**Crystals of space group P4/mbm that contain boron: calculated formation energy and lattice parameter a**

The table below lists the formation energy and lattice parameter a of 6 crystals of space group P4/mbm that contain boron. All values were calculated with PBEsol in CP2K 2026.2.

| crystal | formation energy (eV/atom) | a (Å) |
|---|---|---|
| OsRe2B2 | -0.09 | 5.45 |
| RuRe2B2 | -0.15 | 5.45 |
| FeRe2B2 | -0.29 | 5.35 |
| CoRe2B2 | -0.30 | 5.37 |
| LuB2C2 | -0.44 | 5.31 |
| YB2C2 | -0.49 | 5.34 |

A tendency was apparent for the formation energy to be higher in crystals whose lattice parameter a was larger. This did not hold for CoRe2B2 and FeRe2B2. The lattice parameter a of CoRe2B2, 5.37 Å, exceeded that of FeRe2B2, 5.35 Å, but the formation energy of CoRe2B2 was lower, at -0.30 eV/atom against -0.29 eV/atom.